Calculated formation energy, mean nearest-neighbour distance and density of states near the Fermi level of crystals of space group P-6m2

The table below lists the formation energy, mean nearest-neighbour distance and density of states near the Fermi level of 7 crystals of space group P-6m2, all calculated with PBEsol in Quantum ESPRESSO 7.5.

```
crystal    formation energy (eV/atom)  mean nearest-neighbour distance (Å)  DOS within 0.2 eV of the Fermi level (states/eV per atom)
Sc2CuSiN4                      -0.835                               1.9407                                                       0.47
VW2N3                          -0.726                               2.1254                                                       0.47
AlAg2BC2                        0.797                               2.1042                                                       0.24
NiRu3                           0.069                               2.5692                                                       0.96
Y2Al3Cd3                        0.056                               2.8580                                                       0.56
Ta4VN5                         -1.339                               2.1762                                                       0.07
Ti4AlCdC2                      -0.689                               2.3049                                                       0.52
```

- The mean nearest-neighbour distance ranges from 1.9407 Å for Sc2CuSiN4 up to 2.8580 Å for Y2Al3Cd3.
- If we order the crystals by density of states near the Fermi level, the mean nearest-neighbour distance mostly increases along the list as well.
- Not every pair follows this. Although Sc2CuSiN4 has a higher density of states near the Fermi level than Ta4VN5 (0.47 states/eV per atom against 0.07 states/eV per atom), its mean nearest-neighbour distance is smaller (1.9407 Å against 2.1762 Å).

Calculations of this kind do not tell us whether all of these crystals can be made. Some of them exist only on paper.